**Crystals of space group R3m that contain oxygen, band gaps from calculation**

The table lists the calculated band gaps of 9 crystals of space group R3m that contain oxygen, obtained with WC in Quantum ESPRESSO. Structural relaxation preceded the calculations and was done with PBE. Unlike the other quantities, the mean atomic mass is taken from the formula rather than calculated. With WC, calculated band gaps usually come out smaller than measured ones.

| crystal | mean atomic mass (u) | band gap (eV) |
|---|---|---|
| Al2CO | 20.5 | 0.000 |
| In2CO | 64.4 | 0.000 |
| Ga2CO | 41.9 | 0.000 |
| Li2V3MnO8 | 25.0 | 0.272 |
| FeAsO3 | 35.8 | 0.324 |
| AlInCdO4 | 45.5 | 0.819 |
| Sc2CO | 29.5 | 1.048 |
| Sc2ZnO4 | 31.3 | 2.796 |
| BaHfO2F2 | 64.3 | 4.622 |

Across the table, mean atomic mass does not follow band gap in any evident way. Crystals that contain carbon, 4 in number, average a band gap of 0.262 eV, the others 1.767 eV.